## Table of Fermi velocity and formation energy for crystals of space group R3m that contain phosphorus

The following 13 crystals of space group R3m that contain phosphorus are shown with Fermi velocity and formation energy. The calculations used PBEsol and were run in VASP 6.6.1. The mean atomic mass needs no calculation. The formula alone fixes it.

| crystal | mean Fermi velocity (×10⁵ m/s) | mean atomic mass (u) | formation energy (eV/atom) |
|---|---|---|---|
| ZnRuP2 | 3.874 | 57 | −0.012 |
| NiAgPCl | 2.337 | 58 | −0.193 |
| BaTiPCl | 1.602 | 63 | −1.177 |
| TiWPC | 3.918 | 69 | −0.585 |
| CdRuP2 | 3.693 | 69 | 0.099 |
| CdSiSbP | 3.847 | 73 | 0.241 |
| ZnPtP2 | 6.573 | 81 | −0.110 |
| LuYPCl | 5.154 | 83 | −1.574 |
| AuAsPCl | 5.525 | 85 | 0.149 |
| RuPbP2 | 4.526 | 93 | 0.119 |
| LaLuPCl | 4.950 | 95 | −1.642 |
| Hg2PF | 5.408 | 113 | −0.365 |
| CdPbSbP | 4.457 | 118 | 0.211 |

The Fermi velocity ranges from 1.602 ×10⁵ m/s for BaTiPCl to 6.573 ×10⁵ m/s for ZnPtP2. Where the Fermi velocity is higher, the mean atomic mass is mostly higher as well. Not every pair fits. For ZnPtP2 the Fermi velocity is 6.573 ×10⁵ m/s, for CdPbSbP it is 4.457 ×10⁵ m/s, so ZnPtP2 has the higher Fermi velocity. Its mean atomic mass, 81 u, is still lower than that of CdPbSbP, 118 u. RuPbP2 and CdPbSbP nearly match in Fermi velocity, at 4.526 ×10⁵ m/s and 4.457 ×10⁵ m/s. They differ clearly in mean atomic mass, at 93 u and 118 u.